For 12 crystals that contain antimony, the volume per atom and band gap were calculated with r2SCAN+D4, using the unnamed plane-wave code. The values are given in the table below.

| crystal | structure | volume per atom (Å³) | band gap (eV) |
|---|---|---|---|
| In4SbAs3 | P-43m | 29.84 | 0.00 |
| LaSb | rock salt | 35.00 | 0.00 |
| In4SbAs3 | Cm | 29.80 | 0.00 |
| CaZn2Sb2 | P-3m1 | 25.13 | 0.17 |
| Sb2Te3 | R-3m | 33.07 | 0.35 |
| AlInSbAs | P3m1 | 28.59 | 0.39 |
| BiSbSe3 | R3m | 28.30 | 0.44 |
| Ga4SbAs3 | Cm | 23.90 | 0.52 |
| BiSbTe3 | R3m | 34.18 | 0.53 |
| Li4CuAgSb2 | R3m | 16.61 | 0.73 |
| Al4SbAs3 | Cm | 24.19 | 1.56 |
| BiSbAsPO8 | Pm | 13.96 | 3.99 |

Along Al4SbAs3 1.56 eV, Ga4SbAs3 0.52 eV, In4SbAs3 (Cm) 0.00 eV, where only one element moves down its group, each step is accompanied by a fall in the band gap. Crystals with a larger volume per atom mostly have a smaller band gap. An exception is found in BiSbTe3 and CaZn2Sb2: BiSbTe3 has the larger volume per atom of the two (34.18 Å³ against 25.13 Å³), yet its band gap is larger than that of CaZn2Sb2 (0.53 eV against 0.17 eV). Taken together, the 3 crystals that contain bismuth give a mean band gap of 1.65 eV, the remaining ones a mean of 0.41 eV.